The values in the table were not taken from experiment but calculated with r2SCAN+D3(BJ) in the unnamed plane-wave code: they gave the elastic constant C11 and density of 10 crystals that contain zinc. The mean atomic mass in the table was not a result of the calculations but followed directly from the formula.

```
crystal             C11 (GPa)  mean atomic mass (u)  density (g/cm³)
ZnHgTeSe (R3m)           81.3                 118.1              6.9
Zn2Hg2TeSe2S (R3m)       82.5                 106.2              6.7
Zn2Cd4TeS5 (P3m1)        93.9                  72.4              4.9
ZnI2 (P4_2/nmc)          49.4                 106.4              4.9
Zn3CdSe4 (P-43m)         84.0                  78.1              5.5
Zn3TeS2 (I-4m2)         122.2                  64.6              4.9
Zn3CdTe4 (P-43m)         67.7                 102.4              5.7
Zn3CdS4 (P-43m)          99.1                  54.6              4.4
Sc2ZnO4 (spinel)        250.6                  31.3              4.4
ZnHgSeS (R3m)            86.8                  94.3              6.6
```

The elastic constant C11 was highest for Sc2ZnO4 and lowest for ZnI2, with values of 250.6 GPa and 49.4 GPa. When the crystals were compared by elastic constant C11 and by mean atomic mass, a higher elastic constant C11 was mostly matched by a lower mean atomic mass. Comparing ZnHgTeSe with ZnI2 gave a counterexample. The elastic constant C11 of ZnHgTeSe, 81.3 GPa, was higher than that of ZnI2, 49.4 GPa, whereas its mean atomic mass, 118.1 u, was higher than the 106.4 u found for ZnI2. Along the series Zn3CdS4 99.1 GPa, Zn3CdSe4 84.0 GPa, Zn3CdTe4 67.7 GPa, where one element moved down its group, the elastic constant C11 dropped steadily.